# Crystals that contain oxygen: computed effective hole mass and minimum direct gap

The table lists 8 crystals that contain oxygen. For each, it gives the effective hole mass and minimum direct gap. The values were calculated with r2SCAN in VASP 6.6.1.

\begin{tabular}{lrr}
\hline
crystal & hole mass (mₑ) & minimum direct gap (eV) \\
\hline
NaAg7O4 (R-3m) & 0.6 & 0.85 \\
NaYSn2O6 (P4/mmm) & 1.6 & 3.27 \\
AlPO4 (Pnma) & 1.8 & 6.62 \\
Zr3TiO8 (Pmm2) & 1.6 & 3.18 \\
TiO2 (Pbca) & 1.5 & 2.68 \\
LuScO3 (R3m) & 1.0 & 3.81 \\
Al2SiO5 (P-1) & 2.4 & 6.75 \\
BaHfSn2O7 (Imma) & 1.0 & 2.85 \\
\hline
\end{tabular}

We saw a tendency in the table. Where the effective hole mass was larger, the minimum direct gap was mostly larger too. Compare Zr3TiO8 with LuScO3. The effective hole mass of Zr3TiO8 was 1.6 mₑ, that of LuScO3 was 1.0 mₑ. The minimum direct gap came to 3.18 eV and 3.81 eV. So the minimum direct gap of Zr3TiO8 was smaller, against the tendency. The largest effective hole mass belonged to Al2SiO5. It came to 2.4 mₑ. The smallest belonged to NaAg7O4, at 0.6 mₑ.